**Computed maximum zone-centre phonon frequency without LO shift, minimum optical phonon frequency and volume per atom of crystals of space group P4/mmm**

The data set covers 12 crystals of space group P4/mmm. For each crystal it gives maximum zone-centre phonon frequency without LO shift, minimum optical phonon frequency and volume per atom, calculated with MACE-MPA-0 using MACE 0.3.16.

| crystal | max. phonon at Γ, no LO shift (cm⁻¹) | min. optical phonon at Γ (cm⁻¹) | volume per atom (Å³) |
|---|---|---|---|
| Mg2TiGeO6 | 828 | -226.6 | 10.84 |
| GaAgTeSe | 131 | -66.0 | 23.51 |
| Zr3SnPb2O9 | 746 | -165.4 | 14.82 |
| Co2NiPt | 218 | 112.7 | 12.31 |
| LiBi | 236 | 157.9 | 24.08 |
| Ba2VSiO6 | 551 | -335.3 | 12.08 |
| ZrRu2PbO6 | 772 | -228.3 | 12.26 |
| Sn2TeSe | 81 | -69.6 | 30.25 |
| TiAlIr2 | 293 | 73.4 | 14.50 |
| BaCaO2 | 336 | -178.7 | 18.45 |
| Mg4As2S | 284 | 36.0 | 22.22 |
| Al6RhIr5 | 402 | 53.0 | 13.61 |

The maximum zone-centre phonon frequency without LO shift ranges from 81 cm⁻¹ for Sn2TeSe to 828 cm⁻¹ for Mg2TiGeO6. The maximum zone-centre phonon frequencies without LO shift mostly run against the volumes per atom. A crystal with a larger volume per atom usually has a lower maximum zone-centre phonon frequency without LO shift. Compare BaCaO2 with Co2NiPt. The volume per atom of BaCaO2, 18.45 Å³, is larger than the 12.31 Å³ of Co2NiPt. The maximum zone-centre phonon frequency without LO shift of BaCaO2, 336 cm⁻¹, is higher than the 218 cm⁻¹ of Co2NiPt. This goes against the tendency. Co2NiPt and Ba2VSiO6 share almost the same volume per atom: 12.31 Å³ against 12.08 Å³. Their maximum zone-centre phonon frequency without LO shift differs clearly: 218 cm⁻¹ against 551 cm⁻¹.

Phonon frequencies below zero in this table are imaginary frequencies written as negative numbers. Such a frequency shows that the structure is not stable as given.